## Crystals that contain phosphorus: minimum optical phonon frequencies

The rows hold 9 crystals that contain phosphorus. Their minimum optical phonon frequencies are calculated values, obtained with PBEsol+D3 in GPAW 26.7.0. The mean atomic mass was not computed. It is read off the chemical formula.

```
crystal          mean atomic mass (u)  min. optical phonon at Γ (cm⁻¹)
Li3P (P6_3/mmc)                    13                              128
GaB2PN2 (I-4m2)                    25                              218
GaBP2 (P3m1)                       36                              106
GaBP2 (R3m)                        36                              117
Al3AsP2 (P3m1)                     36                               72
GaAlP2 (P-4m2)                     40                              112
Ga2AsP (P3m1)                      61                               59
GaIn2P3 (I-4m2)                    65                               59
GaInAsP (P3m1)                     73                               45
```

No crystal in the table exceeds GaB2PN2 in minimum optical phonon frequency, at 218 cm⁻¹. None falls below GaInAsP, at 45 cm⁻¹. Where the minimum optical phonon frequency is higher, the mean atomic mass is mostly lower. One exception is GaAlP2. Its minimum optical phonon frequency is higher than that of Al3AsP2, 112 cm⁻¹ against 72 cm⁻¹. Yet its mean atomic mass is higher, 40 u against 36 u. The 3 crystals that contain boron have a mean minimum optical phonon frequency of 147 cm⁻¹. The others average 79 cm⁻¹.